## Calculated lattice thermal conductivity at 300 K, mean nearest-neighbour distance and maximum zone-centre phonon frequency without LO shift of crystals of space group I-4m2

For 14 crystals of space group I-4m2, the lattice thermal conductivity at 300 K, mean nearest-neighbour distance and maximum zone-centre phonon frequency without LO shift below were computed with r2SCAN using the unnamed code.

| crystal | lattice thermal conductivity at 300 K (W/(m K)) | mean nearest-neighbour distance (Å) | max. phonon at Γ, no LO shift (cm⁻¹) |
|---|---|---|---|
| Ga3In2N5 | 76.8 | 2.002 | 669.6 |
| GaIn2N3 | 70.7 | 2.066 | 625.8 |
| MgZn4S5 | 17.5 | 2.349 | 411.1 |
| Al3Ga2P5 | 41.9 | 2.368 | 482.9 |
| Mg2Zn2CdS5 | 10.2 | 2.398 | 396.0 |
| Ga3In2P5 | 46.3 | 2.412 | 370.7 |
| Ga3SbAs2 | 23.7 | 2.503 | 254.1 |
| Ga3In2As5 | 18.0 | 2.504 | 266.3 |
| Mg2Zn2CdSe5 | 7.6 | 2.518 | 335.4 |
| In2CuAsSe2 | 7.3 | 2.530 | 221.2 |
| MgHg4S5 | 1.1 | 2.532 | 343.8 |
| Al2In3As5 | 15.8 | 2.554 | 362.9 |
| Ga3In2Sb5 | 12.8 | 2.705 | 217.4 |
| GaIn2Sb3 | 11.8 | 2.759 | 204.3 |

The lattice thermal conductivity at 300 K mostly falls as the mean nearest-neighbour distance rises: a larger mean nearest-neighbour distance tends to come with a lower lattice thermal conductivity at 300 K. Compare Ga3In2P5 and MgZn4S5: the mean nearest-neighbour distance is 2.412 Å against 2.349 Å, so larger for Ga3In2P5, but the lattice thermal conductivity at 300 K of Ga3In2P5, 46.3 W/(m K), is higher than the 17.5 W/(m K) of MgZn4S5. The same holds for Ga3In2As5 relative to Mg2Zn2CdS5: with 2.504 Å against 2.398 Å, Ga3In2As5 has the larger mean nearest-neighbour distance, and its lattice thermal conductivity at 300 K is nevertheless higher, at 18.0 W/(m K) against 10.2 W/(m K). The 8 crystals that contain gallium average 37.8 W/(m K) in lattice thermal conductivity at 300 K, the others 9.9 W/(m K). The lattice thermal conductivity at 300 K is highest for Ga3In2N5, at 76.8 W/(m K), and lowest for MgHg4S5, at 1.1 W/(m K). The mean nearest-neighbour distance hardly separates Al3Ga2P5 (2.368 Å) from Mg2Zn2CdS5 (2.398 Å), but the lattice thermal conductivity at 300 K does: 41.9 W/(m K) against 10.2 W/(m K).